## Calculated outward shift of the neighbours and defect formation energy for point defects in crystals that contain selenium

Each row gives outward shift of the neighbours and defect formation energy for one of 19 point defects in crystals that contain selenium. The numbers were calculated with MACE-MPA-0, using MACE.

<table>
<tr><th>crystal</th><th>crystal structure</th><th>defect</th><th>mean outward shift of neighbours (Å)</th><th>defect formation energy (eV)</th></tr>
<tr><td>Sc2Te2Se</td><td>P-6m2</td><td>Se-on-Te antisite, cell of 35 atoms</td><td>−0.145</td><td>−0.4</td></tr>
<tr><td>HfSeS</td><td>–</td><td>Se vacancy, sheet, cell of 35 atoms</td><td>0.349</td><td>2.6</td></tr>
<tr><td>Na2SeO3</td><td>P321</td><td>Na vacancy (site 1 of 3), cell of 35 atoms</td><td>0.404</td><td>2.3</td></tr>
<tr><td>PtSn2Se3S3</td><td>–</td><td>S vacancy (site 1 of 3), sheet, cell of 26 atoms</td><td>0.110</td><td>1.2</td></tr>
<tr><td>Cd6Se5S</td><td>Cm</td><td>Se vacancy (site 5 of 5), cell of 23 atoms</td><td>−0.285</td><td>2.6</td></tr>
<tr><td>Cd3SeS2</td><td>Imm2</td><td>Cd vacancy (next to 2 S and 2 Se), cell of 29 atoms</td><td>−0.196</td><td>2.4</td></tr>
<tr><td>GeSeS</td><td>–</td><td>S-on-Se antisite, sheet, cell of 36 atoms</td><td>−0.024</td><td>−0.2</td></tr>
<tr><td>Y2TeSe</td><td>R-3m</td><td>Te vacancy, cell of 27 atoms</td><td>−0.163</td><td>3.4</td></tr>
<tr><td>Pb5Se3S2</td><td>C2/m</td><td>S vacancy, cell of 29 atoms</td><td>0.048</td><td>1.9</td></tr>
<tr><td>Pb2SeS</td><td>Pmmm</td><td>Se-on-S antisite, +0.75% biaxial strain in the (100) plane, cell of 32 atoms</td><td>0.050</td><td>−0.1</td></tr>
<tr><td>BiSbTe2Se</td><td>–</td><td>Se vacancy (next to 4 Bi and 2 Sb), sheet, cell of 19 atoms</td><td>−0.136</td><td>1.5</td></tr>
<tr><td>LuTlSe2</td><td>R-3m</td><td>Se vacancy, cell of 27 atoms</td><td>0.195</td><td>3.3</td></tr>
<tr><td>MgZn4SeS4</td><td>R3m</td><td>Zn vacancy (site 4 of 4), cell of 29 atoms</td><td>0.040</td><td>3.8</td></tr>
<tr><td>Sc2MnSe4</td><td>spinel</td><td>Sc vacancy, cell of 27 atoms</td><td>0.012</td><td>5.7</td></tr>
<tr><td>Sn3Se2S</td><td>P-3m1</td><td>Sn-on-S antisite, cell of 24 atoms</td><td>0.049</td><td>1.4</td></tr>
<tr><td>Mg4CdSe5</td><td>R3m</td><td>Mg vacancy (site 3 of 4), cell of 29 atoms</td><td>−0.007</td><td>4.2</td></tr>
<tr><td>PdSe2</td><td>Pa-3</td><td>Pd-on-Se antisite, cell of 24 atoms</td><td>0.028</td><td>0.3</td></tr>
<tr><td>GeSnTeSe</td><td>R3m</td><td>Te-on-Se antisite, cell of 28 atoms</td><td>0.095</td><td>0.3</td></tr>
<tr><td>BiSb3Te3Se3</td><td>–</td><td>Se-on-Te antisite (site 3 of 3), sheet, cell of 20 atoms</td><td>−0.018</td><td>−0.1</td></tr>
</table>

Of all entries, the Sc vacancy in Sc2MnSe4 has the highest defect formation energy, 5.7 eV. The Se-on-Te antisite in Sc2Te2Se has the lowest one, −0.4 eV. In these crystals, defect formation energy and outward shift of the neighbours do not appear to be related in any clear way.

All defects here carry no charge. The energies assume atoms are exchanged with the pure elements.